The following table gives calculated values of the Debye temperature, Young's modulus and band gap for 12 crystals of space group P-4m2 that contain phosphorus. All calculations were carried out with PBEsol in the unnamed code.

```json
[
  {"crystal": "ZrTiCo2P2", "elastic Debye temperature (K)": 545.49, "Young's modulus (GPa)": 253.11, "band gap (eV)": 1.162},
  {"crystal": "Al3CuP2S2", "elastic Debye temperature (K)": 456.35, "Young's modulus (GPa)": 102.95, "band gap (eV)": 1.139},
  {"crystal": "Al3CuP2Se2", "elastic Debye temperature (K)": 379.53, "Young's modulus (GPa)": 93.34, "band gap (eV)": 0.869},
  {"crystal": "GaIn3As2P2", "elastic Debye temperature (K)": 282.11, "Young's modulus (GPa)": 82.07, "band gap (eV)": 0.171},
  {"crystal": "Th2AsPTe2", "elastic Debye temperature (K)": 239.67, "Young's modulus (GPa)": 104.14, "band gap (eV)": 0.000},
  {"crystal": "Ga3CuP2S2", "elastic Debye temperature (K)": 395.33, "Young's modulus (GPa)": 112.50, "band gap (eV)": 0.683},
  {"crystal": "ZnSiP2", "elastic Debye temperature (K)": 491.57, "Young's modulus (GPa)": 135.16, "band gap (eV)": 0.690},
  {"crystal": "In2AsP", "elastic Debye temperature (K)": 259.68, "Young's modulus (GPa)": 73.71, "band gap (eV)": 0.000},
  {"crystal": "In3AsP2", "elastic Debye temperature (K)": 273.07, "Young's modulus (GPa)": 78.27, "band gap (eV)": 0.216},
  {"crystal": "GaInAsP", "elastic Debye temperature (K)": 309.35, "Young's modulus (GPa)": 92.77, "band gap (eV)": 0.381},
  {"crystal": "Al3CuP2Te2", "elastic Debye temperature (K)": 329.05, "Young's modulus (GPa)": 85.28, "band gap (eV)": 0.518},
  {"crystal": "Al3AsP2", "elastic Debye temperature (K)": 468.80, "Young's modulus (GPa)": 110.97, "band gap (eV)": 1.205}
]
```

The band gap decreased step by step along the series Al3CuP2S2 1.139 eV, Al3CuP2Se2 0.869 eV, Al3CuP2Te2 0.518 eV, in which one element moved down its group and nothing else changed. Crystals with a larger band gap tended to have a higher Debye temperature as well. An exception was found in Al3CuP2S2 and ZnSiP2. Although the band gap was larger for Al3CuP2S2 (1.139 eV) than for ZnSiP2 (0.690 eV), the Debye temperature of Al3CuP2S2 was lower: 456.35 K against 491.57 K. Averaged over the 4 crystals that contain indium, the band gap came to 0.192 eV, against 0.783 eV for the remaining crystals.